# Calculated mean nearest-neighbour distance and surface energy of films with (100) faces

This table records the mean nearest-neighbour distance and surface energy calculated for 8 films with (100) faces. UPET was used with PET-OMat-S throughout.

```
crystal        crystal structure    film  mean nearest-neighbour distance (Å)  surface energy (J/m²)
CoNiSi2(100)              Pmn2_1   6.3 Å                               2.2343                    1.9
Sc4InN5(100)                C2/m  13.8 Å                               2.1444                    2.9
LaAl3Cu(100)                I4mm   8.6 Å                               2.6068                    1.2
SrS3(100)                   Aea2   6.7 Å                               2.3034                    0.2
In3Sb2As(100)               Imm2   6.9 Å                               2.7437                    0.4
Al3Ni2Ru(100)               Cmmm   4.0 Å                               2.5056                    1.9
TiNbO4(100)                 Cmmm   6.6 Å                               1.9219                    0.5
TaNO(100)                   C2/m  12.4 Å                               1.9399                    1.0
```

The mean nearest-neighbour distance and the surface energy appeared unrelated across the table. The calculated mean nearest-neighbour distance was largest for In3Sb2As(100) (2.7437 Å) and smallest for TiNbO4(100) (1.9219 Å).